**Properties of crystals of space group Fmm2 that contain zinc: lattice parameter c, Debye temperature and bulk modulus**

For each of 9 crystals of space group Fmm2 that contain zinc, the table records the lattice parameter c, Debye temperature and bulk modulus as calculated with PBEsol in the unnamed code.

| crystal | c (Å) | elastic Debye temperature (K) | bulk modulus (GPa) |
|---|---|---|---|
| ZnAg2GeSe2S2 | 12.0017 | 226.4 | 64.2 |
| Mg2ZnHgTe2S2 | 11.7789 | 205.4 | 48.0 |
| ThLa3Zn2 | 11.1747 | 175.4 | 51.1 |
| ZnCu2PbSe2S2 | 11.0899 | 229.9 | 67.2 |
| ZnCu2SnSe2S2 | 11.0540 | 277.7 | 72.5 |
| Zn2AlAgSe2S2 | 10.9278 | 279.4 | 69.8 |
| Th3LaZn2 | 10.7069 | 185.1 | 67.0 |
| TiZnCu2Se2S2 | 10.6739 | 236.5 | 79.6 |
| Zn2AlAgS2O2 | 9.3083 | 304.6 | 93.0 |

On the whole, the lattice parameter c is smaller where the bulk modulus is higher. The tendency does not hold for ZnCu2SnSe2S2 and Th3LaZn2. With a bulk modulus of 72.5 GPa, ZnCu2SnSe2S2 exceeds Th3LaZn2 (67.0 GPa), while its lattice parameter c of 11.0540 Å is larger than the 10.7069 Å of Th3LaZn2. The lattice parameter c is largest for ZnAg2GeSe2S2 and smallest for Zn2AlAgS2O2, the two values being 12.0017 Å and 9.3083 Å. Calculations of this kind do not show whether all of these crystals can be made, and some exist only on paper.